Mean nearest-neighbour distance and surface energy of films that contain palladium

Here are 16 films that contain palladium with their mean nearest-neighbour distance and surface energy. The values were calculated with MEAM, using LAMMPS.

| crystal | crystal structure | film | mean nearest-neighbour distance (Å) | surface energy (J/m²) |
|---|---|---|---|---|
| TiPd3(111) | Cu3Au type | 4.5 Å | 2.73 | 2.029 |
| FePd3(111) | Cu3Au type | 4.4 Å | 2.67 | 1.772 |
| VPd3(100) | I4/mmm | 3.8 Å | 2.63 | 2.164 |
| FePd(10-10) | R-3m | 6.2 Å | 2.59 | 1.966 |
| CoPd(11-20) | R-3m | 6.6 Å | 2.56 | 2.037 |
| Ni3Pd(100) | Pmmn | 8.4 Å | 2.53 | 1.487 |
| Cu3Pd(111) | Cu3Au type | 8.6 Å | 2.51 | 1.292 |
| CuPd(110) | CsCl type | 10.5 Å | 2.51 | 1.492 |
| Cu5Pd(100) | C2/m | 12.7 Å | 2.51 | 1.021 |
| Ni2Pd(100) | Immm | 6.6 Å | 2.50 | 1.821 |
| Fe3Pd(110) | Fm-3m | 4.1 Å | 2.49 | 1.692 |
| AlPd(110) | P2_13 | 13.7 Å | 2.48 | 1.537 |
| Ni3Pd2(001) | C2/m | 5.5 Å | 2.47 | 1.723 |
| Ni5Pd(100) | C2/m | 11.3 Å | 2.47 | 1.897 |
| Co6Pd(100) | C2/m | 8.4 Å | 2.44 | 2.130 |
| Co2Pd(11-20) | CdI2 type | 3.9 Å | 2.43 | 2.046 |

TiPd3(111) has the largest mean nearest-neighbour distance in the table, at 2.73 Å. The smallest mean nearest-neighbour distance belongs to Co2Pd(11-20), at 2.43 Å. Knowing the surface energy of a crystal here tells you little about its mean nearest-neighbour distance.